## Calculated band gap, electron affinity and ionisation energy of films that contain chlorine

For 14 films that contain chlorine, the band gap, electron affinity and ionisation energy were calculated with HSE06@PBE, using GPAW. The results are collected in the following table. The calculations started from structures that had already been relaxed with PBEsol.

```
crystal,crystal structure,film,band gap (eV),electron affinity (eV),ionisation energy (eV)
SrCl2(111),fluorite,16.0 Å,6.614,1.608,8.222
Ba3Cl5F(10-10),–,"14 Å, F at the surface",6.234,1.572,7.806
Na3YCl6(11-20),R-3,7.0 Å,6.118,2.046,8.164
Cs2HfCl6(111),Fm-3m,17.9 Å,5.818,1.969,7.787
Na5Br2Cl3(100),C2/m,13.6 Å,5.633,1.689,7.322
BaCSNCl(010),P2_1/m,4.6 Å,5.372,1.822,7.194
ZnCl2(010),Pna2_1,15.6 Å,5.105,3.545,8.649
Li2HCl(10-10),R-3m,4.8 Å,4.501,1.940,6.441
PbClF(100),P4/nmm,6.1 Å,4.341,2.629,6.970
KTlCl2(10-10),P-3m1,3.7 Å,4.262,2.183,6.444
Cs2SnCl6(111),Fm-3m,11.9 Å,4.176,3.689,7.864
PbCl2(100),Pnma,15.1 Å,3.825,2.607,6.432
Rb4HCl3(110),P4/mmm,9.7 Å,3.789,0.800,4.589
Ca2SbCl(11-20),P3m1,11.4 Å,1.854,2.422,4.276
```

Of all the crystals listed, SrCl2(111) had the largest band gap and Ca2SbCl(11-20) the smallest. As a tendency, the band gap increased along with the ionisation energy across the table.

One exception was ZnCl2(010): its ionisation energy was higher than that of Ba3Cl5F(10-10) (8.649 eV against 7.806 eV), yet its band gap, 5.105 eV, was smaller than the 6.234 eV of Ba3Cl5F(10-10). With an ionisation energy of 7.806 eV for Ba3Cl5F(10-10) and 7.864 eV for Cs2SnCl6(111), the two were almost equal in this respect, yet their band gap differed clearly, at 6.234 eV against 4.176 eV.